Density, mean nearest-neighbour distance and band gap of crystals of space group Pnma

Listed here are 8 crystals of space group Pnma together with their density, mean nearest-neighbour distance and band gap. The values come from optB88-vdW calculations run in SIESTA.

| crystal | density (g/cm³) | mean nearest-neighbour distance (Å) | band gap (eV) |
|---|---|---|---|
| PbF2 | 8.4 | 2.5044 | 4.26 |
| TaIrSi | 14.7 | 2.5002 | 0.00 |
| BaF2 | 5.4 | 2.6439 | 7.06 |
| PtGe | 12.9 | 2.5354 | 0.00 |
| ZrIrSi | 10.5 | 2.5845 | 0.00 |
| Ni3B | 8.2 | 2.0295 | 0.00 |
| CaF2 | 3.5 | 2.3252 | 7.70 |
| YAlO3 | 5.2 | 1.9918 | 5.62 |

Of the crystals listed, 3 contain fluorine. Their mean band gap is 6.34 eV, compared with 1.12 eV for the others. Crystals with a larger band gap tend to have a lower density. Compare PbF2 with Ni3B: the band gap is 4.26 eV for PbF2 and 0.00 eV for Ni3B, so PbF2 has the larger band gap. Its density, however, is higher, 8.4 g/cm³ against 8.2 g/cm³.